### Calculated shear modulus and formation energy for crystals that contain caesium

Calculations with SevenNet-l3i5 in SevenNet gave the shear modulus and formation energy listed here. The table holds 14 crystals that contain caesium.

| crystal | structure | shear modulus (GPa) | formation energy (eV/atom) |
|---|---|---|---|
| CsLiTa2O6 | Fm-3m | 107 | -2.44 |
| Cs3Ta2NbO9 | P-3m1 | 109 | -2.31 |
| Cs2LiLuCl6 | R-3m | 8 | -2.18 |
| Cs3KBr4 | Im-3m | 6 | -1.81 |
| Cs2CdCl4 | I4/mmm | 4 | -1.68 |
| Cs2WCl6 | Fm-3m | 3 | -1.47 |
| Cs2TiI3Br3 | R3m | 3 | -1.45 |
| CsKSn2Cl6 | P4/mmm | 8 | -1.45 |
| CsAlS2 | C2/c | 6 | -1.36 |
| Cs3NbO8 | I-42m | 7 | -1.35 |
| Cs6IClO2 | P-6m2 | 3 | -1.33 |
| CsGaS2 | C2/c | 5 | -1.07 |
| Cs2CuPBr6 | P4/mmm | 14 | -0.95 |
| CsTeSeO6 | Imma | 69 | -0.93 |

The mean shear modulus is 59 GPa for the 5 crystals that contain oxygen, and 6 GPa for the others. There is no clear link between shear modulus and formation energy in these data. These calculations do not show whether all of these crystals can be made. Some exist only on paper.